We calculate the minimum direct gap and formation energy of 18 crystals that contain silicon with r2SCAN, using GPAW 26.7.0, and collect the results in the table below. The mean atomic mass is not a result of the calculations. It follows directly from the formula.

```
crystal        structure  minimum direct gap (eV)  mean atomic mass (u)  formation energy (eV/atom)
Si5GeSn2              Pm                      0.2                    56                        0.14
Si14GePb           P-4m2                      0.2                    42                        0.09
Si5Ge11             P3m1                      0.4                    59                        0.03
SiGe3             P2_1/m                      0.3                    61                        0.03
Si7Ge               C2/m                      0.8                    34                        0.01
Si5GeP8               Cc                      0.8                    33                       −0.01
Si5SnC6             P3m1                      3.0                    28                       −0.05
Si4SnC5               Cm                      1.7                    29                       −0.06
TiSi5C6             P3m1                      1.7                    22                       −0.28
Mg2SiSnN4             C2                      2.8                    31                       −0.87
Zr3Si3N8            P31c                      2.6                    34                       −1.30
SiCO4              P-3m1                      2.3                    17                       −1.42
ZrSi2Ge4SnO16         Cm                      2.8                    34                       −2.22
SiGeO4                Cc                      5.4                    27                       −2.29
TiSi2GeO8           Immm                      2.1                    25                       −2.61
TiSiO4              Pmma                      3.9                    23                       −3.02
Mg2TiSiO6             Cm                      4.2                    22                       −3.03
Rb2SiF6            Fm-3m                      8.3                    35                       −3.38
```

The mean minimum direct gap is 1.4 eV for the 9 crystals that contain germanium and 3.4 eV for the rest. As the formation energy rises, the minimum direct gap tends to fall. Compare Si5SnC6 and TiSi2GeO8: the formation energy is −0.05 eV/atom for Si5SnC6 and −2.61 eV/atom for TiSi2GeO8, while the minimum direct gap is 3.0 eV and 2.1 eV. So Si5SnC6 has the higher formation energy but a larger minimum direct gap.